Below are formation energy and basal-plane product of resistivity and mean free path for 16 crystals that contain chromium. The values were computed with PBEsol, using VASP.

```
crystal            formation energy (eV/atom)  basal-plane product of resistivity and mean free path (×10⁻¹⁶ Ω m²)
CrP2 (P6/mmm)                           0.408                                                                 5.66
ZrHfCrN3 (I4mm)                        -1.483                                                                 7.57
CrFe (P4/mmm)                           0.034                                                                 8.70
TiCrCN (R3m)                           -0.835                                                                 9.10
HfCrC (P3m1)                           -0.298                                                                 9.42
Hf2CrCN2 (I4/mmm)                      -1.219                                                                 9.47
CrWCN (P3m1)                           -0.387                                                                 9.54
NbCrMo2C2 (P3m1)                       -0.214                                                                 9.87
CrAl2 (P6/mmm)                          0.060                                                                 9.92
NbCrSi (P3m1)                           0.171                                                                10.25
CrMoC2 (P-3m1)                         -0.020                                                                10.75
NbCrCN (R3m)                           -0.586                                                                10.88
TiCrC (R3m)                            -0.398                                                                10.89
TiCrN (P3m1)                           -1.007                                                                12.15
NbCrGe (P3m1)                           0.221                                                                12.50
Ta2CrCN2 (P-6m2)                       -0.697                                                                17.65
```

Ta2CrCN2 has the largest basal-plane product of resistivity and mean free path in the table (17.65 ×10⁻¹⁶ Ω m²), CrP2 the smallest (5.66 ×10⁻¹⁶ Ω m²). No clear connection between formation energy and basal-plane product of resistivity and mean free path is apparent here.